Values of elastic constant C44 and basal-plane Drude plasma energy for crystals that contain carbon

With PBEsol in the unnamed plane-wave code, the elastic constant C44 and basal-plane Drude plasma energy were calculated for 16 crystals that contain carbon, and the table collects the results.

| crystal | C44 (GPa) | basal-plane Drude plasma energy (eV) |
|---|---|---|
| V2WCN2 (P3m1) | 270.4 | 2.4 |
| VWC2 (P-3m1) | 268.4 | 5.0 |
| Mo2GeC (P-6m2) | 202.1 | 3.6 |
| Zr2MoC2N (P3m1) | 195.1 | 3.6 |
| HfTaC2 (P4/mmm) | 189.9 | 6.4 |
| Ti2VC3 (I4/mmm) | 187.9 | 4.4 |
| TiTaWC3 (I4mm) | 173.8 | 6.9 |
| TiV2CN2 (P-6m2) | 171.3 | 3.9 |
| GaMo2C (R3m) | 145.2 | 5.8 |
| Hf2WCN2 (P3m1) | 139.7 | 4.5 |
| TiAlCN (R3m) | 134.4 | 1.5 |
| NbWC (P4/nmm) | 133.9 | 6.3 |
| ZrNbMoC2 (R3m) | 98.8 | 3.9 |
| TiMoC (I4_1md) | 98.7 | 3.3 |
| VWCS (R3m) | 69.5 | 5.3 |
| NbWC (R3m) | 32.7 | 6.0 |

The values of basal-plane Drude plasma energy and elastic constant C44 in the table appear unrelated.